## Survey of crystals of space group P-43m: Poisson's ratio and volume per atom

For 12 crystals of space group P-43m, the Poisson's ratio and volume per atom were calculated with r2SCAN+rVV10, using VASP 6.6.1. The table collects the results. The column of mean atomic masses is derived from the formulas rather than computed.

\begin{tabular}{lrrr}
\hline
crystal & Poisson's ratio & mean atomic mass (u) & volume per atom (Å³) \\
\hline
Au4BrN & 0.4798 & 147.0 & 22.4 \\
Ta4GeC3 & 0.4409 & 104.1 & 16.1 \\
In4AsN3 & 0.3395 & 72.0 & 18.2 \\
GaIn3N4 & 0.3284 & 58.8 & 14.4 \\
In4AsP3 & 0.2919 & 78.4 & 26.1 \\
GaIn3Sb4 & 0.2830 & 112.7 & 33.2 \\
GaIn3As4 & 0.2799 & 89.2 & 26.7 \\
GaIn3P4 & 0.2774 & 67.3 & 24.0 \\
H4BrN & 0.2651 & 16.3 & 10.5 \\
Si5Ge3 & 0.2153 & 44.8 & 21.0 \\
SiGe7 & 0.2083 & 67.1 & 22.4 \\
Si5C3 & 0.1904 & 22.1 & 12.5 \\
\hline
\end{tabular}

As a rule, though not without exceptions, a higher Poisson's ratio goes with a higher mean atomic mass in this table. Compare In4AsN3 with GaIn3Sb4: a higher Poisson's ratio for In4AsN3 (0.3395 against 0.2830) comes with a lower mean atomic mass (72.0 u against 112.7 u). Among the 3 crystals that contain silicon, the mean Poisson's ratio is 0.2047. The other crystals give a mean of 0.3318.